For 12 crystals that contain platinum, the table gives the Fermi velocity and density of states near the Fermi level obtained from LDA calculations in PySCF. Structures used here come from an earlier relaxation with PBEsol. From the formula alone follows the mean atomic mass, which is therefore not a calculated quantity.

| crystal | structure | mean atomic mass (u) | mean Fermi velocity (×10⁵ m/s) | DOS within 0.2 eV of the Fermi level (states/eV per atom) |
|---|---|---|---|---|
| FeCoPt2 | Pmmm | 126.23 | 3.058 | 0.997 |
| PtIrSi2 | P4/mmm | 110.87 | 5.767 | 0.645 |
| Ag2PtIr | P4/mmm | 150.76 | 3.640 | 1.191 |
| AlPt | R-3m | 111.03 | 9.685 | 0.270 |
| Al2PtIr | P4/mmm | 110.32 | 9.099 | 0.223 |
| MnFePt2 | Pmmm | 125.24 | 3.402 | 0.967 |
| Fe2NiPt | Pmmm | 91.37 | 4.141 | 0.641 |
| PtRu3 | Cu3Au type | 124.57 | 5.954 | 0.981 |
| GdPt3 | Cu3Au type | 185.62 | 4.160 | 0.661 |
| Mn3Pt | Cu3Au type | 89.97 | 3.490 | 1.224 |
| FePt | P4/mmm | 125.46 | 5.149 | 0.651 |
| FeNiPt | P3m1 | 103.21 | 4.142 | 0.844 |

The Fermi velocity ranges from 3.058 ×10⁵ m/s for FeCoPt2 to 9.685 ×10⁵ m/s for AlPt. In general, a higher Fermi velocity goes with a lower density of states near the Fermi level in this table. Compare PtRu3 and Fe2NiPt. Although the Fermi velocity of PtRu3 is higher (5.954 ×10⁵ m/s against 4.141 ×10⁵ m/s), its density of states near the Fermi level (0.981 states/eV per atom) is higher than the 0.641 states/eV per atom of Fe2NiPt. The 5 crystals that contain iron have a mean Fermi velocity of 3.978 ×10⁵ m/s, the others one of 5.971 ×10⁵ m/s.